Properties of crystals that contain lutetium: elastic constant C13, formation energy, mean nearest-neighbour distance and transverse speed of sound

This table gives calculated elastic constant C13, formation energy, mean nearest-neighbour distance and transverse speed of sound for 16 crystals that contain lutetium. The calculations used r2SCAN and were run in the unnamed code.

| crystal | C13 (GPa) | formation energy (eV/atom) | mean nearest-neighbour distance (Å) | transverse speed of sound (km/s) |
|---|---|---|---|---|
| Lu2Ga8Cu (P4/mmm) | 54.14 | -0.3824 | 2.720 | 2.16 |
| LuAlGa2O6 (R3) | 109.68 | -2.7699 | 1.930 | 3.57 |
| LuGa2InO6 (P-3m1) | 149.44 | -2.4670 | 1.989 | 3.35 |
| Lu3AlO6 (R-3) | 130.13 | -3.7142 | 2.008 | 3.04 |
| Lu6AlGaO12 (R-3) | 131.68 | -3.5680 | 2.032 | 2.95 |
| Lu3GaO6 (R-3) | 131.18 | -3.4131 | 2.057 | 2.84 |
| LuGaO3 (P6_3cm) | 146.39 | -2.9966 | 1.978 | 3.25 |
| LuScAlBiO6 (R3) | 100.40 | -2.9425 | 2.023 | 3.13 |
| LuNbSi2O8 (I-4m2) | 142.77 | -3.1604 | 1.710 | 4.27 |
| Lu5Sn3 (P6_3/mcm) | 30.10 | -0.7580 | 3.027 | 2.31 |
| LaLuAl2O6 (P-3m1) | 156.21 | -3.3947 | 1.939 | 3.29 |
| Lu2MgHfO6 (R3) | 86.92 | -3.6201 | 2.081 | 2.98 |
| LuAl3O6 (R3) | 103.34 | -3.3661 | 1.897 | 4.31 |
| LuB2C2 (P4/mbm) | 29.81 | -0.5286 | 1.734 | 4.15 |
| LuGaO3 (R3c) | 91.86 | -2.9223 | 1.988 | 2.94 |
| LuNbGe2O8 (I-4m2) | 137.20 | -2.5271 | 1.810 | 3.72 |

In most cases, a crystal with a larger mean nearest-neighbour distance than another has the lower transverse speed of sound of the two. Against this tendency, the transverse speed of sound of LuScAlBiO6 is higher than that of LuGaO3 (R3c), 3.13 km/s as opposed to 2.94 km/s, even though LuScAlBiO6 has the larger mean nearest-neighbour distance of the two (2.023 Å as opposed to 1.988 Å). The highest transverse speed of sound belongs to LuAl3O6 (4.31 km/s), the lowest to Lu2Ga8Cu (2.16 km/s).